Here are calculated values for 11 crystals of two elements, covering estimated Vickers hardness and formation energy, obtained with LDA using CP2K. The mean atomic mass does not depend on the calculations at all, as it is fixed by the formula.

| crystal | structure | estimated Vickers hardness (GPa) | formation energy (eV/atom) | mean atomic mass (u) |
|---|---|---|---|---|
| Si3Sn5 | P-43m | 5.71 | 0.13 | 84.73 |
| GeSn3 | P2/m | 4.49 | 0.05 | 107.19 |
| GeSn | zinc blende | 5.58 | 0.04 | 95.67 |
| SiGe | P3m1 | 9.38 | 0.02 | 50.36 |
| SiGe | Imm2 | 9.35 | 0.02 | 50.36 |
| Si5Ge3 | Amm2 | 6.64 | 0.01 | 44.79 |
| Si3Ge | P2/m | 9.64 | 0.01 | 39.22 |
| SiGe7 | P-43m | 8.51 | 0.01 | 67.06 |
| BAs | zinc blende | 20.45 | −0.04 | 42.87 |
| InP | zinc blende | 5.12 | −0.22 | 72.90 |
| AlAs | zinc blende | 6.46 | −0.50 | 50.95 |

Crystals with a higher mean atomic mass tend to have a lower estimated Vickers hardness, though the trend is not strict. This does not hold for SiGe (P3m1) and Si5Ge3: the mean atomic mass of SiGe (P3m1) is higher (50.36 u compared with 44.79 u), but its estimated Vickers hardness is higher, 9.38 GPa against 6.64 GPa. The estimated Vickers hardness spans from 4.49 GPa for GeSn3 up to 20.45 GPa for BAs. The 3 crystals that contain tin have a mean estimated Vickers hardness of 5.26 GPa, against 9.44 GPa for the rest.